The elastic constant C44, Debye temperature and elastic constant C11 given below for 17 crystals that contain oxygen were obtained from PET-OMAD-S calculations performed with UPET.

<table>
<tr><th>crystal</th><th>structure</th><th>C44 (GPa)</th><th>elastic Debye temperature (K)</th><th>C11 (GPa)</th></tr>
<tr><td>NaCoO2</td><td>R-3m</td><td>73.76</td><td>642.7</td><td>311.6</td></tr>
<tr><td>SrO</td><td>NiAs type</td><td>35.96</td><td>397.5</td><td>158.0</td></tr>
<tr><td>CaTiO3</td><td>R-3</td><td>58.14</td><td>588.9</td><td>264.9</td></tr>
<tr><td>CdO</td><td>wurtzite</td><td>14.08</td><td>188.3</td><td>129.9</td></tr>
<tr><td>GaBO3</td><td>R-3c</td><td>74.69</td><td>742.5</td><td>429.4</td></tr>
<tr><td>NbGeO4</td><td>I-4m2</td><td>34.26</td><td>443.1</td><td>255.9</td></tr>
<tr><td>Ag2O</td><td>CdI2 type</td><td>47.50</td><td>259.4</td><td>148.5</td></tr>
<tr><td>LiNO3</td><td>R-3c</td><td>21.97</td><td>562.5</td><td>109.9</td></tr>
<tr><td>Ti3Mo3C2O4</td><td>P-3m1</td><td>114.38</td><td>578.4</td><td>361.5</td></tr>
<tr><td>CdSO4</td><td>I-4</td><td>7.18</td><td>184.1</td><td>35.4</td></tr>
<tr><td>CuRhO2</td><td>R-3m</td><td>20.47</td><td>334.5</td><td>208.1</td></tr>
<tr><td>Mg3ZnSn2O8</td><td>R-3m</td><td>73.06</td><td>572.7</td><td>272.2</td></tr>
<tr><td>MgZnO2</td><td>P-4m2</td><td>65.12</td><td>460.7</td><td>205.1</td></tr>
<tr><td>Li2MoSnO6</td><td>R3</td><td>93.53</td><td>601.1</td><td>216.9</td></tr>
<tr><td>Mg6WSeO12</td><td>R-3</td><td>79.51</td><td>602.8</td><td>246.4</td></tr>
<tr><td>GaPO4</td><td>I-4</td><td>28.72</td><td>358.5</td><td>56.4</td></tr>
<tr><td>RbTcO4</td><td>I4_1/a</td><td>9.38</td><td>189.4</td><td>29.4</td></tr>
</table>

On the whole, the elastic constant C44 tends to be higher where the Debye temperature is higher. The trend does not hold for NaCoO2 and Ti3Mo3C2O4. The Debye temperature is higher for NaCoO2 (642.7 K) than for Ti3Mo3C2O4 (578.4 K), but the elastic constant C44 of NaCoO2, 73.76 GPa, is lower than the 114.38 GPa of Ti3Mo3C2O4.